### Density of states near the Fermi level and Fermi velocity of crystals that contain antimony: Calculated Values

The density of states near the Fermi level and Fermi velocity of 8 crystals that contain antimony were computed in GPAW 26.7.0 at the PBE level and are listed here. Structures come from a prior relaxation with PBEsol.

| crystal | structure | DOS within 0.2 eV of the Fermi level (states/eV per atom) | mean Fermi velocity (×10⁵ m/s) |
|---|---|---|---|
| AlSb | I-4m2 | 0.4 | 11.65 |
| MnNiSb | half-Heusler | 0.2 | 8.22 |
| AlGaSbN | P3m1 | 0.3 | 8.14 |
| PdSnSb2 | R3m | 0.4 | 7.09 |
| InAuSb2 | P3m1 | 0.5 | 6.47 |
| Co2SbP | P-6m2 | 0.7 | 4.50 |
| SbO2 | fluorite | 0.5 | 3.66 |
| MnSb | NiAs type | 0.7 | 3.21 |

As the density of states near the Fermi level increases, the Fermi velocity mostly decreases. AlSb and AlGaSbN run against this tendency: AlSb has the higher density of states near the Fermi level (0.4 states/eV per atom against 0.3 states/eV per atom), yet its Fermi velocity is higher, 11.65 ×10⁵ m/s against 8.14 ×10⁵ m/s.